Below are the lattice parameter b, minimum direct gap, mean nearest-neighbour distance and lattice parameter c of 6 crystals of space group P2/c, all computed with r2SCAN+D3(BJ)-ATM using the unnamed plane-wave code.

| crystal | b (Å) | minimum direct gap (eV) | mean nearest-neighbour distance (Å) | c (Å) |
|---|---|---|---|---|
| ZrHfO4 | 5.656 | 4.8 | 2.0591 | 6.00 |
| LaTaO4 | 5.700 | 4.7 | 2.0008 | 5.47 |
| YTaO4 | 5.438 | 5.0 | 1.9722 | 5.30 |
| ScTaO4 | 5.675 | 4.7 | 1.9495 | 5.10 |
| NbGaO4 | 5.563 | 3.7 | 1.9142 | 4.94 |
| ZrSiO4 | 5.353 | 4.4 | 1.8069 | 5.32 |

- Of all entries, ZrHfO4 has the largest lattice parameter c (6.00 Å) and NbGaO4 the smallest lattice parameter c (4.94 Å).
- In most cases, a crystal with a larger lattice parameter c also has a larger mean nearest-neighbour distance.
- Compare ZrSiO4 and ScTaO4: the lattice parameter c of ZrSiO4 is larger (5.32 Å against 5.10 Å), but its mean nearest-neighbour distance is smaller (1.8069 Å against 1.9495 Å).
- Down the group, the lattice parameter c rises step by step: ScTaO4 5.10 Å, YTaO4 5.30 Å, LaTaO4 5.47 Å.